**Ionisation energy, band gap, surface energy and electron affinity for a set of films that contain silicon**

Given below are ionisation energy, band gap, surface energy and electron affinity of 6 films that contain silicon, as calculated with PBEsol using VASP 6.6.1.

```
crystal        crystal structure    film  ionisation energy (eV)  band gap (eV)  surface energy (J/m²)  electron affinity (eV)
TiPdSi(110)         half-Heusler  10.3 Å                   4.211          0.152                  2.223                     4.1
HfSi2C3(110)              Cmc2_1  14.9 Å                   3.680          0.272                  2.252                     3.4
Si2GeC(100)               Pmn2_1   8.5 Å                   4.831          0.328                  1.206                     4.5
SiPbC2(11-20)                R3m  10.2 Å                   4.042          0.431                  0.418                     3.6
SiO2(0001)                P3_221   5.4 Å                   8.274          3.510                  2.400                     4.8
CsKSiF6(110)               F-43m   9.1 Å                   7.986          6.622                  0.135                     1.4
```

The largest band gap is found for CsKSiF6(110) (6.622 eV), the smallest for TiPdSi(110) (0.152 eV). Where the band gap is larger, the ionisation energy is usually higher as well. The trend is not followed by HfSi2C3(110) and TiPdSi(110). The band gap of HfSi2C3(110) is larger (0.272 eV, against 0.152 eV for TiPdSi(110)), while the ionisation energy of HfSi2C3(110), at 3.680 eV, is lower than the 4.211 eV of TiPdSi(110). A mean band gap of 0.344 eV is found for the 3 crystals that contain carbon, against 3.428 eV for the rest.